The following table gives lattice parameter a and formation energy for 7 crystals of space group P-6m2 that contain silicon. The values were obtained from WC calculations performed with SIESTA. Mean atomic mass is included as a quantity fixed by the formula, independent of the calculations.

```
crystal	a (Å)	formation energy (eV/atom)	mean atomic mass (u)
Ti6AlSiC4	3.06	-0.9216	33
Ni7Si4	3.84	-0.5329	48
Zr6AlSiC4	3.32	-0.9024	54
Ca3SiTe	4.81	-0.8440	55
Ru7Si4	4.05	-0.1954	75
Hf6AlSiC4	3.27	-0.9392	98
Pt7Si4	4.02	-0.4189	134
```

The table shows a tendency for formation energy and lattice parameter a to increase together: where the formation energy is higher, the lattice parameter a is mostly larger. The tendency does not hold for Pt7Si4 compared with Ca3SiTe. Although the formation energy of Pt7Si4 is higher, -0.4189 eV/atom as opposed to -0.8440 eV/atom, its lattice parameter a of 4.02 Å is smaller than the 4.81 Å of Ca3SiTe.